Computed formation energy and density of crystals that contain lead

For 10 crystals that contain lead, formation energy and density were computed with PET-OMAD-S, using UPET 0.3.1, and are collected below.

<table>
<tr><th>crystal</th><th>formation energy (eV/atom)</th><th>density (g/cm³)</th></tr>
<tr><td>CsAgPb2Br6 (P4/mmm)</td><td>-0.8449</td><td>4.862</td></tr>
<tr><td>MgPb2TeSe2 (Immm)</td><td>-0.6541</td><td>7.346</td></tr>
<tr><td>SnPb3Se4 (R3m)</td><td>-0.5066</td><td>7.802</td></tr>
<tr><td>SnPb3Te2Se2 (Cm)</td><td>-0.4077</td><td>7.758</td></tr>
<tr><td>CaPb3 (Cu3Au type)</td><td>-0.3685</td><td>9.556</td></tr>
<tr><td>Sn4PbTe5 (I4/mmm)</td><td>-0.3100</td><td>6.961</td></tr>
<tr><td>ZnPbTe2 (I4/mcm)</td><td>-0.2714</td><td>8.048</td></tr>
<tr><td>Zn2PbSbP (P4mm)</td><td>0.0792</td><td>6.632</td></tr>
<tr><td>Ge7Pb (P3m1)</td><td>0.1111</td><td>5.968</td></tr>
<tr><td>GaPb (R-3m)</td><td>0.1173</td><td>9.177</td></tr>
</table>

The highest formation energy in the table belongs to GaPb (0.1173 eV/atom), the lowest formation energy to CsAgPb2Br6 (-0.8449 eV/atom). Plotted against each other, formation energy and density scatter without a clear trend in this set.